Crystals of the WC type: density, mean nearest-neighbour distance, formation energy and lattice parameter c

The following values of density, mean nearest-neighbour distance, formation energy and lattice parameter c were obtained by calculation for 11 crystals of the WC type. All calculations used MACE-MPA-0 as implemented in MACE.

| crystal | density (g/cm³) | mean nearest-neighbour distance (Å) | formation energy (eV/atom) | c (Å) |
|---|---|---|---|---|
| CuAu | 14.031 | 2.736 | 0.035 | 4.366 |
| ZrHf | 9.748 | 3.160 | 0.004 | 5.109 |
| FePd | 9.552 | 2.689 | 0.003 | 4.354 |
| MoAs | 8.881 | 2.538 | -0.202 | 3.282 |
| TiTe | 6.921 | 2.794 | -0.603 | 3.704 |
| MoP | 7.426 | 2.438 | -0.669 | 3.142 |
| AlP | 2.932 | 2.544 | -0.163 | 3.080 |
| BiP | 7.908 | 2.953 | 0.240 | 3.808 |
| YTe | 6.128 | 3.107 | -1.358 | 4.016 |
| MoSb | 9.262 | 2.714 | 0.263 | 3.521 |
| HfCu | 11.222 | 2.806 | 0.157 | 4.333 |

As a tendency, the crystals whose density is higher also show a larger lattice parameter c. Against the tendency, MoAs shows a higher density than YTe (8.881 g/cm³ against 6.128 g/cm³) together with a smaller lattice parameter c (3.282 Å against 4.016 Å). The density ranges from 2.932 g/cm³ for AlP to 14.031 g/cm³ for CuAu. The 3 crystals that contain phosphorus have a mean density of 6.089 g/cm³. The others have a mean of 9.468 g/cm³.